Table of transverse speed of sound, volume per atom, minimum optical phonon frequency and elastic constant C44 for crystals of space group P-4m2

The table lists the calculated transverse speed of sound, volume per atom, minimum optical phonon frequency and elastic constant C44 of 18 crystals of space group P-4m2, obtained with PBEsol in VASP 6.6.1.

| crystal | transverse speed of sound (km/s) | volume per atom (Å³) | min. optical phonon at Γ (cm⁻¹) | C44 (GPa) |
|---|---|---|---|---|
| InAuSb2 | 0.9 | 31.467 | 34 | 7.55 |
| CsKMgTe2 | 1.4 | 40.775 | 52 | 5.15 |
| HgCdTe2 | 1.4 | 34.431 | 26 | 19.95 |
| GeSnPb2 | 1.5 | 34.765 | 20 | 21.39 |
| Cd4Te3Se | 1.6 | 32.653 | 35 | 20.21 |
| GeSn2Pb | 1.7 | 33.098 | 30 | 25.44 |
| SiSn2Pb | 1.8 | 32.006 | 31 | 25.88 |
| CdCuO2 | 2.0 | 11.734 | 137 | 15.09 |
| In3CuP2Te2 | 2.1 | 27.459 | 42 | 33.76 |
| GaIn2As2P | 2.5 | 25.337 | 40 | 41.24 |
| ZrTiCo2Bi2 | 2.5 | 18.468 | 72 | 46.33 |
| Si3Pb | 2.7 | 24.136 | 72 | 46.30 |
| Zr2AlSb3 | 3.1 | 22.068 | 87 | 64.02 |
| GaAl3As4 | 3.1 | 22.878 | 73 | 51.86 |
| MgZnO2 | 3.2 | 11.848 | 181 | 69.44 |
| AlGa3P4 | 3.7 | 20.196 | 84 | 64.91 |
| B2SbAs | 4.2 | 15.723 | 152 | 119.30 |
| Si7C | 5.1 | 17.260 | 104 | 80.62 |

The crystals with a higher elastic constant C44 mostly also have a higher transverse speed of sound. Compared with CdCuO2, GeSnPb2 has the higher elastic constant C44 (21.39 GPa against 15.09 GPa), yet its transverse speed of sound is lower, at 1.5 km/s against 2.0 km/s. Crystals that contain arsenic (3 in the table) average 70.80 GPa in elastic constant C44, the others 36.40 GPa.